We have now calculated the lattice parameter a and density for 6 crystals of the CdI2 type, using vdW-DF3-opt2 in Quantum ESPRESSO 7.5, and the results are collected in the table. The mean atomic mass needs no calculation, since the formula fixes it.

```
crystal  a (Å)  density (g/cm³)  mean atomic mass (u)
HfTe2    3.925             8.11                144.56
SiO2     2.696             3.49                 20.03
SiS2     3.291             2.81                 30.74
SiSe2    3.500             4.76                 62.01
ZrS2     3.652             3.86                 51.78
HfS2     3.615             6.14                 80.87
```

The lattice parameter a ranges from 2.696 Å for SiO2 up to 3.925 Å for HfTe2. On the whole, the mean atomic mass follows the lattice parameter a upward, although some crystals may not fit the trend. The trend does not hold for ZrS2 compared with SiSe2. With 3.652 Å against 3.500 Å, ZrS2 has the larger lattice parameter a, but its mean atomic mass of 51.78 u is lower than that of SiSe2, which is 62.01 u. The lattice parameter a grows steadily along SiO2 2.696 Å, SiS2 3.291 Å, SiSe2 3.500 Å, where only one element moves down its group. Splitting the table, we find a mean lattice parameter a of 3.162 Å for the 3 crystals that contain silicon and 3.731 Å for the others.